Electronic permittivity, Debye temperature, volume per atom and band gap across a set of crystals that contain antimony

Using VASP 6.6.1 with PBE, the electronic permittivity, Debye temperature, volume per atom and band gap were calculated for 10 crystals that contain antimony. The table below shows what came out.

| crystal | electronic relative permittivity | elastic Debye temperature (K) | volume per atom (Å³) | band gap (eV) |
|---|---|---|---|---|
| Na6SbPS8 (P-4) | 4.4 | 242.22 | 23.03 | 1.79 |
| CuSbSO (R3m) | 10.3 | 248.83 | 17.72 | 0.65 |
| Ca6SbPCl6 (P4/mmm) | 4.5 | 329.19 | 28.62 | 1.76 |
| LiSn2SbO6 (R3) | 5.4 | 368.86 | 12.97 | 1.44 |
| PbSbAsO6 (P312) | 4.5 | 371.48 | 14.25 | 1.96 |
| Na2NbSbO6 (R3) | 3.8 | 395.86 | 13.51 | 2.72 |
| AlBSbP (R3m) | 10.6 | 464.66 | 19.84 | 0.76 |
| K2TaSbO6 (Fm-3m) | 4.6 | 615.75 | 12.99 | 2.24 |
| K2NbSbO6 (Fm-3m) | 4.9 | 668.67 | 12.99 | 2.00 |
| B6Sb (R-3m) | 8.5 | 846.30 | 10.41 | 1.97 |

In this table, a larger volume per atom mostly comes with a lower Debye temperature. We should read this as a tendency, since not every pair of crystals follows it. We can see an exception when we compare AlBSbP with LiSn2SbO6. AlBSbP has the larger volume per atom (19.84 Å³ against 12.97 Å³), and yet its Debye temperature of 464.66 K is higher than the 368.86 K of LiSn2SbO6. Looking only at the volume per atom, we could hardly tell LiSn2SbO6 (12.97 Å³) from K2NbSbO6 (12.99 Å³). Their Debye temperature, however, is clearly different, with 368.86 K for LiSn2SbO6 and 668.67 K for K2NbSbO6. The crystal with the highest Debye temperature is B6Sb (846.30 K), and the one with the lowest Debye temperature is Na6SbPS8 (242.22 K).